Maximum atomic spin moment and maximum gap near the Fermi level of point defects in crystals that contain selenium

For 11 point defects in crystals that contain selenium, the maximum atomic spin moment and maximum gap near the Fermi level listed here come from calculations with PBE, carried out in VASP 6.6.1.

| crystal | crystal structure | defect | max. spin moment of an atom (μB) | max. gap near the Fermi level (eV) |
|---|---|---|---|---|
| Mn2TeSe | Cm | Te vacancy, cell of 31 atoms | 4.187 | 0.752 |
| Zn4SeS3 | P3m1 | Zn vacancy (site 2 of 4), cell of 31 atoms | 0.024 | 1.732 |
| MgSeO | R3 | N-doped, cell of 24 atoms | 0.179 | 0.908 |
| Cs2Se5 | P2_12_12_1 | Cs vacancy (9-fold site), cell of 27 atoms | 0.129 | 1.006 |
| Sn2SeS3 | Imm2 | N-doped, cell of 24 atoms | 0.533 | 0.291 |
| MgZnSe2 | P-4m2 | 25% Fe | 3.307 | 0.549 |
| GeSe2 | Fdd2 | 16.7% Sb | 0.194 | 0.682 |
| ZnSe | I-4m2 | 6.25% In, −1% biaxial strain in the (001) plane | 0.189 | 0.889 |
| MnSe | R-3m | Fe-doped, cell of 28 atoms | 4.158 | 0.274 |
| BiSbSe3 | – | 14.3% Mn, sheet | 3.727 | 0.330 |
| Ga2SeS | – | Ga vacancy (next to 1 Ga, 2 S and 1 Se), sheet, cell of 35 atoms | 0.150 | 1.795 |

The largest maximum gap near the Fermi level in the table belongs to the Ga vacancy in Ga2SeS, at 1.795 eV, while Fe-doped MnSe sits at the other end with 0.274 eV. In most cases, the crystals with the larger maximum gap near the Fermi level turn out to be the ones with the smaller maximum atomic spin moment. The trend does not always hold. The Te vacancy in Mn2TeSe has a larger maximum gap near the Fermi level than N-doped Sn2SeS3 (0.752 eV against 0.291 eV), yet its maximum atomic spin moment is larger: 4.187 μB compared with 0.533 μB. Taken as a group, the 3 crystals that contain sulfur reach an average maximum gap near the Fermi level of 1.273 eV, whereas the rest average 0.674 eV.